Scope: 10 antimony-doped crystals. Quantities: distance to the site's neighbours and substitution energy. All were calculated with PET-OMat-S+D3(BJ) in UPET 0.3.1.

```
crystal,crystal structure,defect,mean distance to neighbours (Å),substitution energy (eV)
La2SeO2,P-3m1,"Sb-doped, cell of 30 atoms",3.198,3.46
Cd4Te3S,Pmm2,"Sb-doped, cell of 32 atoms",2.971,1.86
InCuSe2,I-42d,"Sb-doped, cell of 32 atoms",2.817,2.26
InTe,–,"Sb-doped, sheet, cell of 36 atoms",2.807,1.15
Mo2TeS3,P3m1,"Sb-doped, cell of 24 atoms",2.782,0.51
InP,zinc blende,"Sb-doped, cell of 32 atoms",2.764,0.59
WMoSe2S2,P3m1,"Sb-doped, cell of 24 atoms",2.726,2.08
NaSi,C2/c,"Sb-doped, cell of 32 atoms",2.700,0.19
Sn4SeS7,Pm,"Sb-doped, cell of 24 atoms",2.655,0.96
TiSiO4,F-43m,"Sb-doped, cell of 24 atoms",1.988,5.91
```

Knowing the distance to the site's neighbours of a crystal in this table does not help predict its substitution energy.